Calculations with RPBE in PySCF 2.15.1 gave minimum direct gaps for 7 crystals that contain phosphorus, as tabulated below. The calculations used structures previously relaxed with LDA. The mean atomic mass is not a calculated result. It follows from the formula.

| crystal | mean atomic mass (u) | minimum direct gap (eV) |
|---|---|---|
| Al2InP3 (P3m1) | 44 | 2.1 |
| AlIn2As2P (Cm) | 73 | 0.9 |
| CsBa2PI2 (P-6m2) | 115 | 1.6 |
| BP (wurtzite) | 21 | 2.8 |
| CsBa2PCl2 (P-6m2) | 85 | 1.6 |
| CsBa2PBr2 (P-6m2) | 100 | 1.6 |
| Al2GaP3 (P3m1) | 36 | 2.3 |

BP has the largest minimum direct gap, 2.8 eV, and AlIn2As2P the smallest, 0.9 eV. The table shows a tendency for minimum direct gap to be smaller where mean atomic mass is higher. The tendency does not hold for CsBa2PI2 and AlIn2As2P. With mean atomic mass values of 115 u and 73 u, the minimum direct gap of CsBa2PI2 is larger: 1.6 eV against 0.9 eV.